### Table of Young's modulus, lattice parameter b, transverse speed of sound and lattice parameter a for crystals of space group Cmme that contain silicon

The data set covers 7 crystals of space group Cmme that contain silicon. Their Young's modulus, lattice parameter b, transverse speed of sound and lattice parameter a are computed values, from PET-OMat-S calculations run in UPET.

```
crystal	Young's modulus (GPa)	b (Å)	transverse speed of sound (km/s)	a (Å)
HfCoPdSi2	186.8	10.103	2.790	5.37
HfCoPtSi2	207.5	10.093	2.671	5.39
HfCoNiSi2	209.8	9.752	3.039	5.27
HfCoIrSi2	236.3	9.699	2.863	5.52
HfCoRuSi2	214.1	9.488	3.008	5.57
WMoSi4	380.8	7.873	4.471	4.56
VMoSi4	335.1	7.841	5.076	4.51
```

- There is a broad tendency for a higher transverse speed of sound to go with a smaller lattice parameter a.
- The trend does not hold for HfCoRuSi2 and HfCoPdSi2. Although HfCoRuSi2 has the higher transverse speed of sound of the two (3.008 km/s versus 2.790 km/s), its lattice parameter a of 5.57 Å is larger than that of HfCoPdSi2 (5.37 Å).
- For HfCoNiSi2 5.27 Å, HfCoPdSi2 5.37 Å, HfCoPtSi2 5.39 Å, the lattice parameter a increases without interruption as the changing element moves down its group.